Table of band gaps for crystals of three elements

This table contains calculated band gaps for 9 crystals of three elements. Method: B3LYP. Program: PySCF 2.15.1. All structures had been relaxed with r2SCAN before these calculations. The mean atomic mass follows directly from the formula of each crystal and is not a result of the calculations.

```
crystal           mean atomic mass (u)  band gap (eV)
BaGeF6 (R-3m)                    40.49          8.519
CsClO3 (R3m)                     43.27          7.352
RbClO3 (R3m)                     33.78          7.211
KClO3 (R3m)                      24.51          7.056
BaTiF6 (R-3m)                    37.40          6.730
Zn4SeS3 (P3m1)                   54.58          2.985
YTlS2 (P6_3/mmc)                 89.35          2.514
Cd4SeS3 (P3m1)                   78.10          1.988
Cd4Te3Se (P-43m)                113.93          1.670
```

Cd4Te3Se has the smallest band gap in the table, at 1.670 eV. The largest band gap, 8.519 eV, is found for BaGeF6. The table shows a tendency for the mean atomic mass to be lower in crystals whose band gap is larger. Against the trend, BaGeF6, although its band gap (8.519 eV) is larger than that of KClO3 (7.056 eV), has a mean atomic mass of 40.49 u, which is higher than the 24.51 u of KClO3. The 3 crystals that contain selenium have a mean band gap of 2.214 eV, the remaining ones a mean of 6.564 eV. Going down the group, the band gap grows steadily: KClO3 7.056 eV, RbClO3 7.211 eV, CsClO3 7.352 eV.